Young's modulus and mean nearest-neighbour distance of crystals that contain mercury

We calculated the Young's modulus and mean nearest-neighbour distance of 13 crystals that contain mercury with PBEsol. The calculations used Quantum ESPRESSO 7.5. The table gives the results.

| crystal | Young's modulus (GPa) | mean nearest-neighbour distance (Å) |
|---|---|---|
| MgHgTe2 (P6_3mc) | 32.92 | 2.798 |
| MgHg2Te3 (I-4m2) | 34.11 | 2.805 |
| Hg2TeS (P3m1) | 36.32 | 2.616 |
| Cd2HgTe2Se (I-4m2) | 38.26 | 2.739 |
| HgCdSe2 (P3m1) | 38.67 | 2.645 |
| MgHg (CsCl type) | 39.20 | 2.976 |
| ZnCd2HgSe4 (P-4m2) | 46.11 | 2.572 |
| Cd2HgS3 (P3m1) | 46.23 | 2.530 |
| AlCuHg2Se4 (I-4) | 54.64 | 2.457 |
| Cd2HgF6 (P-3m1) | 71.10 | 2.333 |
| BeHgS2 (R3m) | 75.86 | 2.190 |
| Mg3HgF8 (C2/m) | 89.70 | 2.013 |
| HgAs2O6 (P-31m) | 104.94 | 1.919 |

In most cases, a higher Young's modulus goes with a smaller mean nearest-neighbour distance. An exception is MgHg. Its Young's modulus of 39.20 GPa is higher than the 36.32 GPa of Hg2TeS. Its mean nearest-neighbour distance of 2.976 Å is larger than the 2.616 Å of Hg2TeS. MgHg has the largest mean nearest-neighbour distance, 2.976 Å. HgAs2O6 has the smallest mean nearest-neighbour distance, 1.919 Å.